The table covers 13 crystals of space group C2/m that contain germanium. Its columns give the band gap and Debye temperature. Every value comes from a calculation with r2SCAN in the unnamed code.

| crystal | band gap (eV) | elastic Debye temperature (K) |
|---|---|---|
| GeSn2Te4 | 0.0 | 171.7 |
| GeSn2Te2Se2 | 0.0 | 183.1 |
| GeSn2Se4 | 0.0 | 202.2 |
| GeSnSeS3 | 0.5 | 307.4 |
| Ca6Ge2SO | 0.9 | 331.6 |
| IrGe | 0.0 | 343.1 |
| ReGe2 | 0.0 | 397.4 |
| SiGe | 0.7 | 475.7 |
| Sr4GeSnO8 | 3.5 | 502.2 |
| Si3Ge | 0.7 | 548.8 |
| GeSn3O8 | 1.8 | 586.8 |
| Ti3GeO8 | 1.9 | 791.2 |
| Si3GeO8 | 4.9 | 1061.7 |

In most pairs of crystals, the one with the higher Debye temperature also has the larger band gap. ReGe2 and GeSnSeS3 break the tendency. With 397.4 K, the Debye temperature of ReGe2 is higher than the 307.4 K of GeSnSeS3. Its band gap, 0.0 eV, is smaller than the 0.5 eV of GeSnSeS3. For Si3GeO8, the Debye temperature is 1061.7 K. No other crystal here reaches that. At the other end stands GeSn2Te4, with 171.7 K.